Calculated volume per atom and density for crystals that contain selenium

The table below lists the volume per atom and density of 13 crystals that contain selenium, calculated with PBE in the unnamed plane-wave code. The mean atomic mass is determined by the formula and does not depend on the calculations.

| crystal | volume per atom (Å³) | density (g/cm³) | mean atomic mass (u) |
|---|---|---|---|
| Mg3Se (Cu3Au type) | 22.2 | 2.8 | 38.0 |
| ZnBe3Se4 (F-43m) | 29.3 | 2.9 | 51.0 |
| Be3Se4 (P6_3/m) | 21.3 | 3.8 | 49.0 |
| Si4Se3 (C2/m) | 19.7 | 4.2 | 49.9 |
| Zn4SeO3 (P6/mmm) | 18.2 | 4.4 | 48.6 |
| SiSe3 (Imma) | 24.4 | 4.5 | 66.2 |
| ZnCd2SeS2 (Cmc2_1) | 25.1 | 4.8 | 72.2 |
| GaCuSe2 (chalcopyrite) | 22.6 | 5.3 | 72.8 |
| PbSe (zinc blende) | 41.1 | 5.8 | 143.1 |
| Si2Bi2Se (Cmc2_1) | 31.7 | 5.8 | 110.6 |
| Sn4Se3 (I-43d) | 26.8 | 6.3 | 101.7 |
| Sn2Pb3Se5 (R-3m) | 29.2 | 7.1 | 125.4 |
| Pb3Te2Se (Cmcm) | 33.8 | 7.8 | 159.3 |

Of the crystals in the table, PbSe has the largest volume per atom (41.1 Å³) and Zn4SeO3 the smallest volume per atom (18.2 Å³). The volume per atom and the mean atomic mass broadly move together. A crystal with a larger volume per atom will usually have a higher mean atomic mass, though not always. ZnBe3Se4 and GaCuSe2 go against this tendency. The volume per atom is larger for ZnBe3Se4 (29.3 Å³) than for GaCuSe2 (22.6 Å³), whereas the mean atomic mass of ZnBe3Se4, 51.0 u, is lower than that of GaCuSe2, 72.8 u. Comparing Mg3Se with Si4Se3 gives another counter-example: the volume per atom of Mg3Se is 22.2 Å³ and that of Si4Se3 is 19.7 Å³, so Mg3Se has the larger volume per atom, but its mean atomic mass is lower, at 38.0 u against 49.9 u. Although the volume per atom of ZnBe3Se4 (29.3 Å³) is almost equal to that of Sn2Pb3Se5 (29.2 Å³), their mean atomic masses differ clearly, at 51.0 u and 125.4 u. The 3 crystals that contain lead have a mean volume per atom of 34.7 Å³, compared with 24.1 Å³ for the others.